For 6 crystals of space group R3 that contain sulfur, the lattice parameter a and band gap were calculated with LDA in CP2K, and the results are collected in the following table.

```
crystal    a (Å)  band gap (eV)
Mg5ZnS6     6.87           2.86
Al2GaInS6   6.15           1.60
Sc2AlGaS6   6.24           1.36
AlGaIn2S6   6.30           0.86
Ni3SO6      4.82           0.25
Cr2AlCuS6   5.80           0.00
```

The largest lattice parameter a in the table is found for Mg5ZnS6 (6.87 Å), and the smallest lattice parameter a for Ni3SO6 (4.82 Å). In general, a larger band gap is accompanied by a larger lattice parameter a, although the relation is not strict. The tendency does not hold for Al2GaInS6 and AlGaIn2S6. Here Al2GaInS6 has the larger band gap (1.60 eV, against 0.86 eV for AlGaIn2S6), but its lattice parameter a, 6.15 Å, is smaller than the 6.30 Å found for AlGaIn2S6. Compared with measurement, band gaps from LDA are usually too small.